## Sheets that contain selenium: density of states near the Fermi level and mean nearest-neighbour distance

Calculations with PBEsol in GPAW gave the density of states near the Fermi level and mean nearest-neighbour distance shown here for 10 sheets that contain selenium.

\begin{tabular}{lrr}
\hline
crystal & DOS within 0.2 eV of the Fermi level (states/eV per atom) & mean nearest-neighbour distance (Å) \\
\hline
LuTaSe2S2 & 0.14 & 2.51 \\
TiSnSe3S & 0.20 & 2.53 \\
HfSnTe2Se2 & 0.25 & 2.73 \\
LaNbSe6 & 0.31 & 2.61 \\
VGeSe2S2 & 0.36 & 2.39 \\
TaPbSe2S2 & 0.43 & 2.53 \\
GaHgSe2 & 0.58 & 2.54 \\
GaCuTeSe & 0.58 & 2.42 \\
MoSnSe2S2 & 0.61 & 2.47 \\
NaGaTeSe & 1.09 & 2.73 \\
\hline
\end{tabular}

LuTaSe2S2 has the lowest density of states near the Fermi level in the table, at 0.14 states/eV per atom. The highest density of states near the Fermi level, 1.09 states/eV per atom, is found for NaGaTeSe. No clear relation between density of states near the Fermi level and mean nearest-neighbour distance is seen in this table. Among the 3 crystals that contain gallium, the density of states near the Fermi level averages 0.75 states/eV per atom. The other crystals average 0.33 states/eV per atom.